The table lists the minimum direct gap and electron affinity of 12 single layers, calculated with HSE06@PBE in GPAW. The geometries used here came from an earlier relaxation with LDA.

| crystal | minimum direct gap (eV) | electron affinity (eV) |
|---|---|---|
| AlN | 4.94 | 2.10 |
| PbTe | 1.46 | 3.03 |
| ZnCd3Br8 | 4.69 | 3.10 |
| Sb2S3 | 1.89 | 3.90 |
| SnSb2Te4 | 0.93 | 3.98 |
| CdMoTeO6 | 4.89 | 4.05 |
| Sb2Se3 | 1.30 | 4.07 |
| PtS2 | 2.89 | 4.32 |
| HfSeS | 1.62 | 4.66 |
| HfS2 | 3.13 | 4.75 |
| ZrHf4S10 | 2.10 | 4.77 |
| SnSeS | 1.72 | 4.98 |

Of all entries, the electron affinity was largest for SnSeS (4.98 eV) and smallest for AlN (2.10 eV). We saw no clear link between the minimum direct gap and the electron affinity of these crystals.

A close match in minimum direct gap between AlN and CdMoTeO6, 4.94 eV and 4.89 eV, did not carry over to the electron affinity, which was 2.10 eV and 4.05 eV. Taken as a group, the 6 crystals that contain sulfur averaged 4.56 eV in electron affinity, the remaining ones 3.39 eV.